**Table: ionisation energy, minimum direct gap, mean nearest-neighbour distance and surface energy of films that contain niobium**

This table holds ionisation energy, minimum direct gap, mean nearest-neighbour distance and surface energy of 13 films that contain niobium, each computed with PBEsol using the unnamed code.

| crystal | crystal structure | film | ionisation energy (eV) | minimum direct gap (eV) | mean nearest-neighbour distance (Å) | surface energy (J/m²) |
|---|---|---|---|---|---|---|
| NbBiO4(110) | Cmc2_1 | 11.3 Å | 6.39 | 2.824 | 1.9765 | 0.5 |
| NbVO5(010) | Cm | 9.2 Å | 6.68 | 1.790 | 1.7394 | 0.6 |
| NaNbO3(11-20) | R3c | 5.5 Å | 5.80 | 3.408 | 1.9686 | 0.8 |
| Cs2NbCuSe4(100) | Fddd | 5.7 Å | 3.89 | 0.236 | 2.6562 | 0.8 |
| Nb2Te3(010) | C2/m | 3.6 Å | 4.65 | 0.223 | 2.6614 | 0.8 |
| Li2NbBiO6(11-20) | R-3 | 10.4 Å | 7.17 | 1.067 | 1.9455 | 1.0 |
| LiNbO3(11-20) | R3c | 10.3 Å | 6.98 | 3.135 | 1.8757 | 1.1 |
| NbGaO4(010) | P2/c | 16.7 Å | 7.43 | 2.887 | 1.8994 | 1.2 |
| Li2TaNbO6(11-20) | R-3 | 7.7 Å | 6.94 | 2.815 | 1.9185 | 1.2 |
| NbAlO4(100) | P2_1 | 14.6 Å | 7.51 | 2.570 | 1.8770 | 1.3 |
| MgNb2S4(100) | Pnnm | 5.7 Å | 4.21 | 0.508 | 2.4312 | 1.3 |
| YNbO4(010) | C2/c | 5.5 Å | 7.11 | 4.049 | 1.9037 | 1.3 |
| Ba2YNbO6(110) | Fm-3m | 8.9 Å | 5.35 | 2.396 | 2.1411 | 1.3 |

The ionisation energy ranges from 3.89 eV for Cs2NbCuSe4(100) to 7.51 eV for NbAlO4(100). As a rule, though not without exceptions, a crystal with a larger mean nearest-neighbour distance has a lower ionisation energy. The comparison between Li2NbBiO6(11-20) and NbVO5(010) breaks the pattern. The mean nearest-neighbour distance is 1.9455 Å for Li2NbBiO6(11-20) and 1.7394 Å for NbVO5(010), but the ionisation energy of Li2NbBiO6(11-20), 7.17 eV, is higher than the 6.68 eV found for NbVO5(010). Mean ionisation energy: 6.74 eV for the 10 crystals that contain oxygen, 4.25 eV for the rest.